# Table of mean nearest-neighbour distance and formation energy for crystals that contain zinc

For 18 crystals that contain zinc, the mean nearest-neighbour distance and formation energy were computed with AM05 using SIESTA 5.4.2, and the results are collected in the following table. The mean atomic mass listed for each crystal is fixed by its formula rather than computed.

| crystal | structure | mean nearest-neighbour distance (Å) | formation energy (eV/atom) | mean atomic mass (u) |
|---|---|---|---|---|
| Zn3CdAu4 | R-3m | 2.7762 | −0.114 | 137.1 |
| LiZn3Ag4 | Im-3m | 2.6854 | −0.141 | 79.3 |
| Li3ZnAg4 | Im-3m | 2.6810 | −0.182 | 64.7 |
| LaZn | CsCl type | 3.1949 | −0.182 | 102.1 |
| TiZn | CsCl type | 2.6803 | −0.186 | 56.6 |
| Zn3Te2Se | P-3m1 | 2.7312 | −0.200 | 88.4 |
| ZnTe | wurtzite | 2.6619 | −0.276 | 96.5 |
| CaZn5Te6 | P-31m | 2.8734 | −0.306 | 94.4 |
| ZnCd2HgSe2S2 | P3m1 | 2.5076 | −0.499 | 89.1 |
| Zn2Cd3TeS4 | I-4m2 | 2.4815 | −0.544 | 72.4 |
| Zn5TeS4 | I-4m2 | 2.3979 | −0.579 | 58.3 |
| ZnCd3S4 | Cm | 2.4416 | −0.635 | 66.4 |
| Zn4SeS3 | P-43m | 2.3617 | −0.687 | 54.6 |
| ZnCd3O4 | P-43m | 2.0574 | −1.182 | 58.3 |
| Zn3CdO4 | P-43m | 2.0038 | −1.400 | 46.6 |
| ZnO | rock salt | 2.1301 | −1.426 | 40.7 |
| ZnSnO3 | R-3 | 2.0458 | −1.479 | 46.4 |
| Mg3ZnO4 | R3m | 2.1223 | −2.361 | 25.3 |

The formation energies range from −2.361 eV/atom for Mg3ZnO4 to −0.114 eV/atom for Zn3CdAu4. In general, the formation energy is higher where the mean nearest-neighbour distance is larger. This does not hold for CaZn5Te6 compared with Li3ZnAg4. With a larger mean nearest-neighbour distance, 2.8734 Å versus 2.6810 Å, CaZn5Te6 nonetheless has a lower formation energy, −0.306 eV/atom versus −0.182 eV/atom. The mean nearest-neighbour distance hardly distinguishes ZnO from Mg3ZnO4, at 2.1301 Å and 2.1223 Å, whereas their formation energies differ markedly, −1.426 eV/atom against −2.361 eV/atom. The mean formation energy is −1.570 eV/atom among the 5 crystals that contain oxygen and −0.349 eV/atom among those that do not.